Density of states near the Fermi level and distance to the site's neighbours of point defects in crystals that contain cobalt

These are calculated values, not measured ones: density of states near the Fermi level and distance to the site's neighbours for 11 point defects in crystals that contain cobalt, computed with PBEsol using VASP 6.6.1.

```
crystal     crystal structure                      defect  DOS within 0.4 eV of the Fermi level (states/eV per atom)  mean distance to neighbours (Å)
TaNbCo4                 F-43m  Fe-doped, cell of 24 atoms                                                        1.4                             2.34
ZrCo2             cubic Laves  Fe-doped, cell of 24 atoms                                                        1.2                             2.39
YCo5                   P6/mmm                    3.33% Ni                                                        1.4                             2.40
CoNi3Si2               Pmc2_1  Ge-doped, cell of 24 atoms                                                        0.5                             2.43
HfCo2Si2               I4/mmm                      25% In                                                        0.6                             2.45
Fe2CoNi                  Pmmm                      25% Ru                                                        1.3                             2.50
Al4CoNi3                 R-3m  Ru-doped, cell of 32 atoms                                                        0.5                             2.52
Fe7CoNi6               P4/mmm                    16.7% Cu                                                        1.0                             2.52
CoNiSi4                P4/mmm                    12.5% Ge                                                        0.2                             2.56
Al4CoNiRu2               Cmmm                      25% Ir                                                        0.4                             2.71
Zr4Co7Si6               Im-3m  Hf-doped, cell of 34 atoms                                                        0.5                             2.73
```

The distance to the site's neighbours and the density of states near the Fermi level tend to move in opposite directions in this table. An exception to this is Fe7CoNi6 with 16.7% Cu compared with Ge-doped CoNi3Si2. Its distance to the site's neighbours is larger (2.52 Å against 2.43 Å), and still its density of states near the Fermi level (1.0 states/eV per atom) is higher than that of Ge-doped CoNi3Si2 (0.5 states/eV per atom).